This data set lists the density, band gap and mean nearest-neighbour distance of 13 crystals of space group Amm2 that contain oxygen. All values were calculated with PBEsol in Quantum ESPRESSO.

```
crystal       density (g/cm³)  band gap (eV)  mean nearest-neighbour distance (Å)
Sr2ScNbO6                 5.1            1.6                               2.0901
HfGe3O8                   7.0            1.8                               1.8508
SrZrO3                    5.3            3.5                               2.1458
ZnBe3O4                   3.9            3.6                               1.6593
YVPb2O6                   7.1            2.4                               1.9777
WMoO6                     5.6            1.3                               1.7939
Ti2TlSbO6                 6.8            1.7                               1.9695
NaNbO3                    4.4            2.0                               2.0168
SrFeCuO3                  5.4            0.0                               2.0097
NbAlPb2O6                 8.6            1.3                               2.0478
MgSiSb2O8                 4.7            1.0                               1.8357
Sr2ZrSnO6                 5.8            2.7                               2.1783
K3TaNb2B2O12              4.4            2.3                               1.8401
```

Across these entries, density does not follow band gap in any obvious way. The largest band gap in the table belongs to ZnBe3O4 (3.6 eV), and the smallest to SrFeCuO3 (0.0 eV).